## Crystals that contain niobium: formation energy, density and mean nearest-neighbour distance

We used VASP 6.6.1 with PBEsol to calculate the formation energy, density and mean nearest-neighbour distance of 16 crystals that contain niobium. The table shows the values. The mean atomic mass needs no calculation. It follows from the formula.

\begin{tabular}{lrrrrr}
\hline
crystal & structure & formation energy (eV/atom) & density (g/cm³) & mean nearest-neighbour distance (Å) & mean atomic mass (u) \\
\hline
Hf2NbC3 & Immm & -0.9209 & 11.439 & 2.26 & 80.99 \\
TiTaNb2Ru8 & R3m & -0.0528 & 11.239 & 2.66 & 101.93 \\
Hf3Ti2NbN6 & C2/m & -1.8289 & 10.557 & 2.17 & 67.35 \\
Zr4TaNbW2C8 & P-1 & -0.6614 & 9.930 & 2.23 & 68.91 \\
TaNb3C4 & C2/m & -0.6523 & 9.584 & 2.22 & 63.46 \\
HfNbW2O8 & Pmmm & -2.4310 & 9.162 & 2.00 & 63.92 \\
TaNb2N3 & P3m1 & -0.9216 & 8.811 & 1.97 & 68.13 \\
Nb2AuBiO6 & Pmm2 & -1.9278 & 8.798 & 2.06 & 68.78 \\
NbAlPb2O6 & Pmm2 & -2.2491 & 8.606 & 2.04 & 63.03 \\
Nb3CN2 & P6\_322 & -1.1116 & 8.341 & 2.20 & 53.12 \\
Ti3NbCo8 & P-4m2 & -0.3114 & 8.300 & 2.44 & 59.00 \\
LaNbPb2O6 & Pmm2 & -2.2622 & 7.185 & 2.08 & 74.22 \\
AgNbO3 & R-3 & -1.9420 & 6.284 & 2.00 & 49.75 \\
NbAlN2 & P-6 & -1.0034 & 5.813 & 1.97 & 36.98 \\
Li4NbO4 & I4/m & -2.2136 & 3.231 & 1.92 & 20.52 \\
NaMg14Nb & P-6m2 & 0.1100 & 2.141 & 3.07 & 28.51 \\
\hline
\end{tabular}

The mean atomic mass tends to be higher in crystals whose density is higher. Compare TaNb3C4 and LaNbPb2O6. The density is 9.584 g/cm³ for TaNb3C4 and 7.185 g/cm³ for LaNbPb2O6. The mean atomic mass of TaNb3C4, 63.46 u, is nevertheless lower than that of LaNbPb2O6, 74.22 u.

The atoms of LaNbPb2O6 are heavier than those of TaNb3C4, yet LaNbPb2O6 is less dense. The reason is the space they occupy. The volume per atom is 17.15 Å³ for LaNbPb2O6 and 11.00 Å³ for TaNb3C4. Hf2NbC3 has the highest density, at 11.439 g/cm³, and NaMg14Nb the lowest, at 2.141 g/cm³. The mean density is 10.386 g/cm³ over the 3 crystals that contain hafnium and 7.559 g/cm³ over the remaining ones.